## Computed degrees of spin polarisation near the Fermi level for crystals of space group Pm-3

Using PBEsol in GPAW, we computed the degrees of spin polarisation near the Fermi level of 8 crystals of space group Pm-3. The table summarizes what came out. The mean atomic mass is listed for reference only. It is taken from the formula and was not calculated.

| crystal | mean atomic mass (u) | degree of spin polarisation (%) |
|---|---|---|
| CoPtMo6 | 103.7 | 21 |
| CoAgMo6 | 92.8 | 21 |
| CoNiMo6 | 86.7 | 17 |
| CoRhMo6 | 92.2 | 14 |
| V6GaGe | 56.0 | 10 |
| V6NiGe | 54.6 | 6 |
| V6NiSi | 49.1 | 6 |
| V6AlGe | 50.7 | 5 |

CoAgMo6 and CoRhMo6 have nearly the same mean atomic mass (92.8 u and 92.2 u), but clearly different degree of spin polarisation near the Fermi level: 21 % against 14 %. The table shows a positive tendency between mean atomic mass and degree of spin polarisation near the Fermi level. A higher mean atomic mass mostly comes with a higher degree of spin polarisation near the Fermi level. A counterexample: CoRhMo6 (mean atomic mass 92.2 u, degree of spin polarisation near the Fermi level 14 %) and CoNiMo6 (mean atomic mass 86.7 u, degree of spin polarisation near the Fermi level 17 %). The mean atomic mass of CoRhMo6 is higher, yet its degree of spin polarisation near the Fermi level is lower. Averaged over the 4 crystals that contain molybdenum, the degree of spin polarisation near the Fermi level is 18 %, compared with 7 % for the remaining crystals.